# Calculated mean nearest-neighbour distance and density of crystals of space group P3m1

The table lists the mean nearest-neighbour distance and density of 10 crystals of space group P3m1, calculated with PBE+D3(BJ) in VASP 6.6.1.

\begin{tabular}{lrr}
\hline
crystal & mean nearest-neighbour distance (Å) & density (g/cm³) \\
\hline
Ti2VMoS8 & 2.3953 & 3.931 \\
TiVSe2S2 & 2.4259 & 4.714 \\
NbMo3SeS7 & 2.4261 & 5.300 \\
Nb2ReWS8 & 2.4292 & 6.266 \\
Ga2Au2SeS3 & 2.4955 & 6.793 \\
HfTa2SeS5 & 2.5026 & 7.244 \\
Re4Te3Se5 & 2.5646 & 10.062 \\
Pt4Te3Se2S3 & 2.5704 & 9.476 \\
Sn2Te2SeS & 2.8044 & 6.192 \\
ZrHfTe3Se & 2.8109 & 7.386 \\
\hline
\end{tabular}

The density ranges from 3.931 g/cm³ for Ti2VMoS8 to 10.062 g/cm³ for Re4Te3Se5. In general, the density rises with the mean nearest-neighbour distance, although not in every case. Sn2Te2SeS departs from this tendency: its mean nearest-neighbour distance is larger than that of HfTa2SeS5 (2.8044 Å against 2.5026 Å), yet its density is lower (6.192 g/cm³ against 7.244 g/cm³). For the 4 crystals that contain tellurium, the mean density comes to 8.279 g/cm³. The remaining crystals average 5.708 g/cm³.